Elastic constant C13 and transverse speed of sound of crystals of three elements

The table lists the elastic constant C13 and transverse speed of sound of 8 crystals of three elements. All values were calculated with r2SCAN in VASP 6.6.1.

| crystal | structure | C13 (GPa) | transverse speed of sound (km/s) |
|---|---|---|---|
| YB2C2 | P4/mbm | 39.1 | 5.44 |
| Ta2NbGe3 | P-3m1 | 132.3 | 2.67 |
| MgCdO2 | P3m1 | 90.2 | 2.49 |
| In3SbP2 | P3m1 | 31.1 | 2.36 |
| Mg2TeSe | R3m | 27.9 | 2.10 |
| Pb2TeS | P4/mmm | 10.5 | 1.93 |
| KSnSb | P6_3mc | 14.1 | 1.88 |
| SrCd2Sb2 | P-3m1 | 23.7 | 1.87 |

- When the crystals are compared, a higher transverse speed of sound is usually matched by a higher elastic constant C13.
- Against this tendency, the elastic constant C13 of Pb2TeS (10.5 GPa) is lower than that of SrCd2Sb2 (23.7 GPa), although Pb2TeS has a higher transverse speed of sound (1.93 km/s against 1.87 km/s).
- A mean elastic constant C13 of 23.0 GPa is obtained for the 3 crystals that contain antimony. The remaining crystals give 60.0 GPa.
- Of all entries, the elastic constant C13 of Ta2NbGe3 is highest (132.3 GPa). That of Pb2TeS is lowest (10.5 GPa).